Using the unnamed code with PBEsol, we calculated the minimum optical phonon frequency and Debye temperature for 9 crystals of three elements. The table shows what came out.

\begin{tabular}{lrrr}
\hline
crystal & structure & min. optical phonon at Γ (cm⁻¹) & elastic Debye temperature (K) \\
\hline
In2SbP & P3m1 & 23.91 & 225.23 \\
LiInS2 & I-42d & 82.65 & 255.97 \\
TaNb2W5 & I4/mmm & 141.97 & 343.99 \\
NiPd2Sn & P4/mmm & 114.86 & 350.49 \\
NbBiO4 & P2/c & 66.27 & 378.87 \\
TiTaAl2 & P4/mmm & 132.91 & 408.75 \\
ZrHfN2 & R3m & 113.31 & 427.63 \\
YAlN2 & P3m1 & 59.07 & 428.89 \\
TiAl6W & P4/mmm & 132.36 & 563.84 \\
\hline
\end{tabular}

TaNb2W5 has the highest minimum optical phonon frequency here, 141.97 cm⁻¹, while In2SbP has the lowest minimum optical phonon frequency, 23.91 cm⁻¹. We see no clear link between the minimum optical phonon frequency and the Debye temperature among these crystals. TiTaAl2 (132.91 cm⁻¹) and TiAl6W (132.36 cm⁻¹) match closely in minimum optical phonon frequency. In Debye temperature they are clearly apart, with 408.75 K and 563.84 K.